Calculated shear modulus and Poisson's ratio for crystals of three elements

The table below covers 13 crystals of three elements. Its columns give the shear modulus and Poisson's ratio. None of these values was measured. They come from PET-OMat-S+D3(BJ) calculations in UPET.

| crystal | structure | shear modulus (GPa) | Poisson's ratio |
|---|---|---|---|
| TaGaCl8 | P2 | 4 | 0.254 |
| Bi2I5Br | Cm | 6 | 0.264 |
| GaTlS2 | P-6m2 | 17 | 0.273 |
| GeSnS4 | I4_1/a | 17 | 0.278 |
| Sb4Se3S3 | P2/m | 18 | 0.288 |
| Sb4Te5Se | Cm | 18 | 0.268 |
| InBiS3 | Cm | 20 | 0.279 |
| ZrSeS | P3m1 | 27 | 0.226 |
| Ga3In2P5 | R3m | 38 | 0.276 |
| WSnO5 | C2 | 70 | 0.270 |
| Si3Sn3N8 | C2 | 75 | 0.312 |
| Y2InN3 | Immm | 94 | 0.253 |
| Hf2GeN4 | Imma | 96 | 0.284 |

Of all crystals here, Si3Sn3N8 has the highest Poisson's ratio: 0.312. ZrSeS has the lowest Poisson's ratio: 0.226. There is no clear link between the shear modulus and the Poisson's ratio here. Among the crystals that contain tin, 3 in all, the mean Poisson's ratio is 0.287. Among the others it is 0.267.